### Table of distance to the site's neighbours, maximum gap near the Fermi level and change in volume per atom: indium-doped crystals

Calculated values of distance to the site's neighbours, maximum gap near the Fermi level and change in volume per atom are given below for 14 indium-doped crystals. All calculations used PBEsol and were run in VASP.

| crystal | crystal structure | defect | mean distance to neighbours (Å) | max. gap near the Fermi level (eV) | change in volume (%) |
|---|---|---|---|---|---|
| PbTiO3 | P4mm | In-doped, cell of 30 atoms | 2.1035 | 2.0 | 6.7 |
| Si3Ge2SnN8 | C2 | In-doped, cell of 28 atoms | 2.0844 | 1.9 | 4.5 |
| TiGeO4 | Cmmm | In-doped, cell of 24 atoms | 2.1130 | 1.5 | 4.5 |
| Li2SiO3 | Cmc2_1 | In-doped, cell of 36 atoms | 2.0368 | 3.9 | 3.9 |
| ZrTi2Pb3O9 | Pm | In-doped, cell of 30 atoms | 2.1595 | 2.3 | 3.9 |
| BaTi2PbO6 | I4mm | In-doped, cell of 30 atoms | 2.1010 | 1.8 | 3.5 |
| MgZnO2 | Pmn2_1 | In-doped, cell of 32 atoms | 2.1074 | 1.5 | 2.8 |
| SiC | P6_3mc | In-doped, cell of 48 atoms | 2.1167 | 1.4 | 2.0 |
| GaP | wurtzite | In-doped, cell of 36 atoms | 2.4970 | 1.3 | 1.4 |
| GaAlP2 | P3m1 | In-doped, cell of 36 atoms | 2.5102 | 1.3 | 1.3 |
| CdS | wurtzite | In-doped, cell of 36 atoms | 2.5443 | 1.0 | 1.0 |
| Hf3Sn3N8 | R-3m | In-doped, cell of 28 atoms | 2.2733 | 0.2 | 0.5 |
| TiSn3S8 | R-3m | In-doped, cell of 24 atoms | 2.6198 | 0.5 | -0.2 |
| TiSn3SeS7 | Cm | In-doped, cell of 24 atoms | 2.6228 | 0.3 | -0.5 |

There is a general tendency for the change in volume per atom to be larger where the maximum gap near the Fermi level is larger. In-doped Li2SiO3 and In-doped PbTiO3 are an exception: the maximum gap near the Fermi level of In-doped Li2SiO3 is larger (3.9 eV against 2.0 eV), but its change in volume per atom of 3.9 % is smaller than that of In-doped PbTiO3 (6.7 %). For the 3 entries that contain sulfur, the mean change in volume per atom is 0.1 %. The remaining entries have a mean of 3.2 %.